The table lists the maximum zone-centre phonon frequency without LO shift and mean nearest-neighbour distance of 12 crystals that contain titanium. All values were calculated with CHGNet 0.3.0 in the chgnet package.

```
crystal             max. phonon at Γ, no LO shift (cm⁻¹)  mean nearest-neighbour distance (Å)
TiO2 (P6_222)                                        908                                1.824
Li2TiTeO6 (Pmm2)                                     756                                1.885
TiCrO4 (Pmn2_1)                                      666                                1.891
LiTiWO5 (Amm2)                                       680                                1.895
HfTiO4 (P-4m2)                                       635                                1.977
Hf2TiTaO8 (P2)                                       694                                2.013
La2TiRuO6 (P4/mmm)                                   660                                2.122
Ti3CN2 (P-3m1)                                       564                                2.126
ZrHfTiO6 (P3m1)                                      625                                2.128
Ti2MnFe (P4/mmm)                                     267                                2.564
TiNi (CsCl type)                                     116                                2.602
TiW (Cmmm)                                           175                                2.731
```

Mean nearest-neighbour distance and maximum zone-centre phonon frequency without LO shift mostly run in opposite directions. A larger mean nearest-neighbour distance usually comes with a lower maximum zone-centre phonon frequency without LO shift. An exception is Hf2TiTaO8. Its mean nearest-neighbour distance of 2.013 Å is larger than the 1.891 Å of TiCrO4. Its maximum zone-centre phonon frequency without LO shift of 694 cm⁻¹ is higher than the 666 cm⁻¹ of TiCrO4. TiO2 has the highest maximum zone-centre phonon frequency without LO shift, 908 cm⁻¹. TiNi has the lowest maximum zone-centre phonon frequency without LO shift, 116 cm⁻¹. For the 8 crystals that contain oxygen, the maximum zone-centre phonon frequency without LO shift averages 703 cm⁻¹. The remaining crystals average 280 cm⁻¹. These calculations do not show whether all of these crystals can be made. Some exist only on paper.